## Calculated Debye temperature, elastic constant C13 and maximum zone-centre phonon frequency without LO shift for crystals of space group P-4m2

The following table contains calculated values: the Debye temperature, elastic constant C13 and maximum zone-centre phonon frequency without LO shift of 9 crystals of space group P-4m2, obtained with SevenNet-0 in SevenNet.

| crystal | elastic Debye temperature (K) | C13 (GPa) | max. phonon at Γ, no LO shift (cm⁻¹) |
|---|---|---|---|
| TaCo3Rh3W | 288.7 | 187.02 | 199 |
| GaInP2 | 295.2 | 49.90 | 311 |
| MoSiC2 | 392.1 | 164.82 | 685 |
| ZnCdO2 | 296.0 | 103.98 | 464 |
| Ni2CuAg3Sn2 | 165.7 | 94.05 | 173 |
| Si7Ge | 492.1 | 63.38 | 405 |
| Cu2PF | 248.2 | 98.69 | 367 |
| Si7C | 524.5 | 83.05 | 585 |
| YGaN2 | 352.8 | 95.17 | 510 |

The Debye temperature ranges from 165.7 K for Ni2CuAg3Sn2 to 524.5 K for Si7C. As the Debye temperature increases, the maximum zone-centre phonon frequency without LO shift mostly increases too. Si7Ge and YGaN2 form an exception: with Debye temperature values of 492.1 K and 352.8 K, the maximum zone-centre phonon frequency without LO shift of Si7Ge (405 cm⁻¹) is lower than that of YGaN2 (510 cm⁻¹). Of the crystals in the table, 3 contain silicon. Their mean Debye temperature is 469.6 K, and that of the others 274.4 K.